## Comparison of crystals of space group P4mm by calculated volume per atom, minimum optical phonon frequency, elastic constant C33 and elastic constant C12

The table reports volume per atom, minimum optical phonon frequency, elastic constant C33 and elastic constant C12 for 9 crystals of space group P4mm. These values were not measured but calculated, with PET-OMat-S in UPET.

```
crystal	volume per atom (Å³)	min. optical phonon at Γ (cm⁻¹)	C33 (GPa)	C12 (GPa)
MnFe7CoNi5	11.15	48.11	228.67	6.93
Cu2Ru2SbAs	16.45	92.07	222.98	76.28
Ti3Ta3C4N2	10.61	81.18	573.68	217.98
Cd3CoAgPd3	17.09	70.94	119.52	70.59
CaZrPt6B	16.31	56.81	233.13	145.45
HfWMo2N2	12.63	103.05	479.65	229.06
NbAlCoNi	13.04	153.44	250.86	124.80
Co2NiPt	12.25	135.80	255.96	255.42
NbAlCuRh	14.46	136.69	210.02	95.29
```

The volume per atom is largest for Cd3CoAgPd3 (17.09 Å³) and smallest for Ti3Ta3C4N2 (10.61 Å³). An inverse relation between elastic constant C33 and volume per atom is seen: the crystals with a higher elastic constant C33 mostly show a smaller volume per atom. The tendency does not hold for HfWMo2N2 and MnFe7CoNi5. With an elastic constant C33 of 479.65 GPa, HfWMo2N2 exceeds MnFe7CoNi5 (228.67 GPa), but its volume per atom, 12.63 Å³, is larger than that of MnFe7CoNi5, 11.15 Å³. A mean volume per atom of 12.15 Å³ is obtained for the 3 crystals that contain nickel, and one of 14.59 Å³ for the rest. Despite almost equal elastic constants C33, 228.67 GPa for MnFe7CoNi5 and 233.13 GPa for CaZrPt6B, the two differ markedly in volume per atom: 11.15 Å³ against 16.31 Å³.